Crystals of space group R3 that contain oxygen and their minimum optical phonon frequency and refractive index

The table below lists the minimum optical phonon frequency and refractive index of 12 crystals of space group R3 that contain oxygen, all calculated with PBEsol in VASP 6.6.1.

```
crystal    min. optical phonon at Γ (cm⁻¹)  long-wavelength refractive index
ScAl2GaO6                           193.29                             2.007
Sc3GaO6                             182.71                             2.180
Li2TiWO6                            174.85                             2.168
Sc2AlInO6                           167.08                             2.115
ScAlIn2O6                           140.83                             2.120
GaIn3O6                             126.40                             2.228
Zn2SiSnO6                           115.61                             2.075
MgZn2O3                             104.93                             2.035
ZnCdSi2O6                           104.17                             1.996
LiTa2AgO6                            64.91                             2.447
Na2NbBiO6                            57.96                             2.531
LiTa2HO6                          -1394.57                             2.161
```

The highest refractive index in the table belongs to Na2NbBiO6, at 2.531, and the lowest to ZnCdSi2O6, at 1.996. Knowing the refractive index of a crystal in this table tells us little about its minimum optical phonon frequency. The 3 crystals that contain zinc have a mean refractive index of 2.035, the others one of 2.217. Any negative frequency listed below represents an imaginary one. So wherever such a value appears, the structure is not stable in the form considered. These results say nothing about whether every crystal here can be made, and some of them exist only on paper.